# Computed band gap and lattice parameter a for crystals of space group R-3m that contain chlorine

For 6 crystals of space group R-3m that contain chlorine, we calculated the band gap and lattice parameter a. The calculations used PBE+D3 and were carried out in CP2K 2026.2. No calculation was needed for the mean atomic mass. The chemical formula fixes it.

```
crystal  band gap (eV)  a (Å)  mean atomic mass (u)
AlAuCl4            0.0   3.75                  61.0
Sr2NCl             1.9   3.88                  56.2
CdCl2              3.3   3.89                  61.1
NaAgCl2            2.4   3.99                  50.4
Cs2ClF             4.8   4.63                  80.1
CsRbCl2            4.7   4.90                  72.3
```

At the top of the lattice parameter a scale sits CsRbCl2, with 4.90 Å. At the bottom sits AlAuCl4, with 3.75 Å. Look down the table, and a pattern appears. A larger band gap generally goes with a larger lattice parameter a. Compare CdCl2 with NaAgCl2. The band gap is 3.3 eV for CdCl2 and 2.4 eV for NaAgCl2. The lattice parameter a is 3.89 Å for CdCl2 and 3.99 Å for NaAgCl2. So CdCl2 has the larger band gap but the smaller lattice parameter a. Band gaps calculated with PBE+D3 usually come out smaller than measured ones.